For 16 crystals of three elements I computed mean nearest-neighbour distance and band gap at the revPBE+D3(BJ) level in CP2K. The table gives the values.

```
crystal,mean nearest-neighbour distance (Å),band gap (eV)
AlInO3 (R3c),1.9375,2.332
AlB6P7 (R3m),1.9610,0.000
LiInO (P4/mmm),2.1502,0.000
Zn2SeS (P3m1),2.3500,1.667
Ga4Sb3As (P-43m),2.5650,0.000
In2AsP (P-4m2),2.5771,0.185
Cd4Se3S (P-43m),2.5813,0.803
CaAl2Ge2 (P-3m1),2.6084,0.000
MgCdS2 (P4/mmm),2.6481,0.315
BiIO (P4/nmm),2.6962,1.685
BaGe2Sn (Cmcm),2.9246,0.000
Ba3PbO (Pm-3m),2.9926,0.000
K5NaSe3 (P-62m),3.0694,1.284
InPbTe2 (P4/mmm),3.1506,0.000
RbPbBr3 (cubic perovskite),3.2096,1.546
Ba2PCl (R-3m),3.2124,1.264
```

Of all the crystals, Ba2PCl has the largest mean nearest-neighbour distance, at 3.2124 Å, and AlInO3 has the smallest, at 1.9375 Å. No clear connection between the band gap and the mean nearest-neighbour distance shows up in these results.